Listed below are 9 crystals of space group P6_3/mmc with their density of states near the Fermi level and mean nearest-neighbour distance. These are calculated values, obtained with r2SCAN+D3(BJ) in the unnamed plane-wave code. I should add that the mean atomic mass comes from the formula, not from the calculations.

```
crystal,DOS within 0.2 eV of the Fermi level (states/eV per atom),mean atomic mass (u),mean nearest-neighbour distance (Å)
BiI,1.08,167.94,3.170
TaTe2,0.88,145.38,2.792
NbTe2,0.98,116.04,2.797
HfP,0.25,104.73,2.577
Ru3Mo,0.89,99.79,2.668
W2N3,0.35,81.94,2.045
Cu3Sn,0.24,77.34,2.596
Ti2In,1.16,70.18,2.751
MoN,0.35,54.98,2.149
```

The highest density of states near the Fermi level belongs to Ti2In (1.16 states/eV per atom), and the lowest density of states near the Fermi level to Cu3Sn (0.24 states/eV per atom). The mean nearest-neighbour distance and the density of states near the Fermi level tend to rise together: crystals with a larger mean nearest-neighbour distance mostly show a higher density of states near the Fermi level. This does not hold for Cu3Sn and W2N3. The mean nearest-neighbour distance of Cu3Sn is larger, at 2.596 Å against 2.045 Å, but its density of states near the Fermi level is lower, at 0.24 states/eV per atom against 0.35 states/eV per atom. The tendency does not hold for NbTe2 and Ti2In either. Of these two, NbTe2 has the larger mean nearest-neighbour distance (2.797 Å versus 2.751 Å), and yet its density of states near the Fermi level of 0.98 states/eV per atom is lower than that of Ti2In, which is 1.16 states/eV per atom.